### Elastic constant C11 and elastic constant C12 across a set of crystals of three elements

The table below lists the calculated elastic constant C11 and elastic constant C12 of 7 crystals of three elements, obtained with RPBE+D3 in VASP 6.6.1.

\begin{tabular}{lrrr}
\hline
crystal & structure & C11 (GPa) & C12 (GPa) \\
\hline
InB3N4 & P-43m & 438.86 & 173.0 \\
BaSnO3 & cubic perovskite & 239.51 & 69.8 \\
Al2SbAs & P-4m2 & 112.95 & 23.2 \\
BiClO & P4/nmm & 118.70 & 58.3 \\
BiBrO & P4/nmm & 107.08 & 50.5 \\
BiIO & P4/nmm & 95.76 & 36.7 \\
SrSnO3 & cubic perovskite & 263.83 & 69.5 \\
\hline
\end{tabular}

The elastic constant C12 and the elastic constant C11 tend to rise together, with a higher elastic constant C12 generally accompanied by a higher elastic constant C11. BaSnO3 does not fit this tendency: its elastic constant C12 is higher than that of SrSnO3 (69.8 GPa against 69.5 GPa), yet its elastic constant C11 is lower (239.51 GPa against 263.83 GPa). When a single element is replaced by the next heavier member of its group, the elastic constant C12 decreases each time (BiClO 58.3 GPa, BiBrO 50.5 GPa, BiIO 36.7 GPa).